We ran rVV10 in VASP 6.6.1 on 6 sheets that contain tin. What came out is the band gap and energy above the bulk you see in the table.

| crystal | form | band gap (eV) | energy above the bulk (J/m²) |
|---|---|---|---|
| SnPbTeSe2 | 3 layers | 0.0 | 0.55 |
| Sn2TeSeS2 | 2 layers | 0.0 | 0.40 |
| TiSnSe4 | 2 layers | 0.0 | 0.41 |
| CdSnSeS | 2 layers | 0.7 | 0.40 |
| Pt2Sn2Se5S3 | single layer | 1.3 | 0.39 |
| MgGeSn2O4 | single layer | 2.4 | 0.45 |

What about the energy above the bulk and the band gap? In this table I don't see a clear link between them.